The table lists 15 crystals that contain silicon with their mean nearest-neighbour distance and density. We calculated these values with SOGGA, using VASP.

| crystal | mean nearest-neighbour distance (Å) | density (g/cm³) |
|---|---|---|
| Hf5TiSi4 (P4/m) | 2.5777 | 10.23 |
| NiSi (Pnma) | 2.2627 | 6.17 |
| Cu2HgSiTe4 (Pmn2_1) | 2.5586 | 6.67 |
| Cu2HgSiS4 (Pmn2_1) | 2.2195 | 5.41 |
| TiTaSi4 (P2/c) | 2.5268 | 6.78 |
| AlSiP3 (Pnma) | 2.2535 | 2.85 |
| SiC (R3m) | 1.8825 | 3.23 |
| TiTaSi4 (F222) | 2.5268 | 6.78 |
| NbSi (Cmcm) | 2.4890 | 6.70 |
| HfTi5Si4 (P4/m) | 2.5090 | 5.81 |
| TiSi2 (Fddd) | 2.5180 | 4.22 |
| Ti3Si2 (P4/mbm) | 2.4841 | 4.51 |
| TaSi2 (Fddd) | 2.5431 | 9.23 |
| CoNiSi2 (Pmn2_1) | 2.2555 | 6.30 |
| ZrSi (Cmcm) | 2.5708 | 5.78 |

The mean nearest-neighbour distance spans from 1.8825 Å for SiC to 2.5777 Å for Hf5TiSi4. A larger mean nearest-neighbour distance usually goes with a higher density in this set. The trend does not hold for TiSi2 and CoNiSi2. TiSi2 has a mean nearest-neighbour distance of 2.5180 Å, which is larger than the 2.2555 Å of CoNiSi2. Its density of 4.22 g/cm³ is still lower than the 6.30 g/cm³ of CoNiSi2. A similar mean nearest-neighbour distance does not imply a similar density here. AlSiP3 and CoNiSi2 have mean nearest-neighbour distances of 2.2535 Å and 2.2555 Å but densities of 2.85 g/cm³ and 6.30 g/cm³.